For 9 crystals of four elements, the band gap and volume per atom were calculated with PBEsol using Quantum ESPRESSO 7.5. The results are given in the table below.

```
crystal     structure  band gap (eV)  volume per atom (Å³)
Si2Ge3SnN8         Pm            2.2                  12.3
WMo2TeO12          P4            0.7                  13.2
Sc3Ti2N3O4      I-4m2            0.4                  11.2
Ba2NiMoS6       Fm-3m            0.0                  20.6
CdAg2SnSe4      I-42m            0.0                  27.0
Zr3Al2W3C4       P3m1            0.0                  13.5
GaAuNCl           R3m            0.0                  14.9
Au2GeCO          Amm2            0.0                  14.4
SbAsTe2Se          C2            0.0                  28.2
```

When the crystals were compared pairwise, the one with the larger volume per atom usually had the smaller band gap. An exception was Si2Ge3SnN8, whose volume per atom of 12.3 Å³ exceeded the 11.2 Å³ of Sc3Ti2N3O4, while its band gap of 2.2 eV was larger than the 0.4 eV of Sc3Ti2N3O4. Averaged over the 3 crystals that contain nitrogen, the volume per atom was 12.8 Å³, whereas the average over the rest was 19.5 Å³. With 28.2 Å³, SbAsTe2Se showed the largest volume per atom of all entries. At the other end, the volume per atom of Sc3Ti2N3O4 was 11.2 Å³.